**Calculated density, static permittivity and refractive index for crystals that contain oxygen**

For 6 crystals that contain oxygen, the density, static permittivity and refractive index were calculated with PBE+D3(BJ), using VASP 6.6.1, and are listed in the table.

<table>
<tr><th>crystal</th><th>structure</th><th>density (g/cm³)</th><th>static relative permittivity</th><th>long-wavelength refractive index</th></tr>
<tr><td>Na2SO4</td><td>Fddd</td><td>2.69</td><td>5.4</td><td>1.5</td></tr>
<tr><td>Mg3PbO4</td><td>I4mm</td><td>4.35</td><td>8.2</td><td>2.0</td></tr>
<tr><td>SnO2</td><td>CdI2 type</td><td>6.10</td><td>8.6</td><td>2.0</td></tr>
<tr><td>HgO</td><td>P3_221</td><td>10.62</td><td>12.2</td><td>2.5</td></tr>
<tr><td>AlBiO3</td><td>R3c</td><td>8.51</td><td>54.7</td><td>2.5</td></tr>
<tr><td>MgSn2PbO4</td><td>I4mm</td><td>6.12</td><td>14.3</td><td>2.5</td></tr>
</table>

Crystals with a higher refractive index tend to have a higher density as well. The density is highest for HgO and lowest for Na2SO4, with values of 10.62 g/cm³ and 2.69 g/cm³.